Table of band gaps for crystals that contain selenium

For 8 crystals that contain selenium, the band gaps were calculated with r2SCAN+rVV10, using VASP, and are given below. Before these calculations, all structures had been relaxed with r2SCAN+D3(BJ). No calculation was needed for the mean atomic mass, which followed from the formula.

| crystal | band gap (eV) | mean atomic mass (u) |
|---|---|---|
| W4TeSe7 (Pm) | 1.03 | 117.98 |
| Rb3KSe2Br6Cl6 (R3m) | 2.24 | 63.64 |
| HfPtTe2Se2 (P2/m) | 0.00 | 131.12 |
| ZrSnSe4 (P2/m) | 0.00 | 87.64 |
| NbSe2 (P6_3/mmc) | 0.00 | 83.62 |
| W3MoTe2Se6 (Pmm2) | 0.91 | 114.71 |
| YTaSe4 (P-6m2) | 0.00 | 97.62 |
| Bi2Sb2Se3S3 (Cm) | 0.42 | 99.46 |

The band gap and the mean atomic mass appeared unrelated across the table.